Crystals of space group P-6m2 that contain zirconium: mean nearest-neighbour distance and density

Below are 12 crystals of space group P-6m2 that contain zirconium. We calculated their mean nearest-neighbour distance and density with PBE, using VASP. The mean atomic mass does not come from the calculations. You can get it from the formula alone.

```
crystal     mean nearest-neighbour distance (Å)  density (g/cm³)  mean atomic mass (u)
BaSrZr2S6                                 2.733            3.929                  60.0
Sc2Zr2GaIn                                2.905            5.828                  76.2
Zr4AlGeC2                                 2.473            5.951                  61.1
Zr2NCl                                    2.441            6.328                  58.0
Zr6GaSn                                   3.082            7.056                  92.0
Zr3Mn3Sn2                                 2.994            7.229                  84.5
Zr3MoN4                                   2.239            7.637                  53.2
ZrRuN2                                    2.227            8.198                  55.1
LuZr                                      3.231            8.516                 133.1
ZrHfC2                                    2.332            9.545                  73.4
ZrHfNi6                                   2.528            9.888                  77.7
ZrHf5N6                                   2.271           12.567                  89.0
```

The mean nearest-neighbour distance spans from 2.227 Å for ZrRuN2 to 3.231 Å for LuZr. Compare the mean atomic mass and mean nearest-neighbour distance columns. Mostly, where the mean atomic mass is higher, the mean nearest-neighbour distance is larger too. Compare ZrHf5N6 (mean atomic mass 89.0 u, mean nearest-neighbour distance 2.271 Å) with BaSrZr2S6 (mean atomic mass 60.0 u, mean nearest-neighbour distance 2.733 Å). ZrHf5N6 has the higher mean atomic mass, yet the smaller mean nearest-neighbour distance.